### Antimony-doped crystals, distance to the site's neighbours, substitution energy and change in volume per atom from calculation

The distance to the site's neighbours, substitution energy and change in volume per atom of 8 antimony-doped crystals were calculated with SevenNet-l3i5 in SevenNet 0.13.0 and are tabulated below.

```
crystal      crystal structure                      defect  mean distance to neighbours (Å)  substitution energy (eV)  change in volume (%)
Zn3CdSeS3                  R3m  Sb-doped, cell of 32 atoms                             2.70                      1.79                 1.085
BaTiB2O6                   R-3  Sb-doped, cell of 40 atoms                             2.09                      5.90                 2.333
Rb2Sc2Bi2S              I4/mmm  Sb-doped, cell of 35 atoms                             3.10                     -0.38                -0.216
InAuTe2                    R3m  Sb-doped, cell of 28 atoms                             2.73                      0.28                -0.355
SiC                zinc blende  Sb-doped, cell of 32 atoms                             2.09                      3.09                 3.069
Cu2ZnSnS4                  I-4  Sb-doped, cell of 32 atoms                             2.54                      0.87                 0.478
Cd2Hg2Te3Se                R3m  Sb-doped, cell of 32 atoms                             2.98                      0.76                 0.627
MoAs                  P6_3/mmc  Sb-doped, cell of 32 atoms                             2.75                      1.99                 2.526
```

The change in volume per atom ranges from -0.355 % for Sb-doped InAuTe2 to 3.069 % for Sb-doped SiC. A higher substitution energy tends to go with a larger change in volume per atom. Sb-doped BaTiB2O6 departs from this: its substitution energy is higher than that of Sb-doped SiC (5.90 eV against 3.09 eV), yet its change in volume per atom is smaller (2.333 % against 3.069 %). For the 3 crystals that contain sulfur, the mean change in volume per atom is 0.449 %, against 1.640 % for the others. The defects are neutral, and their energies refer to atoms exchanged with the pure elements.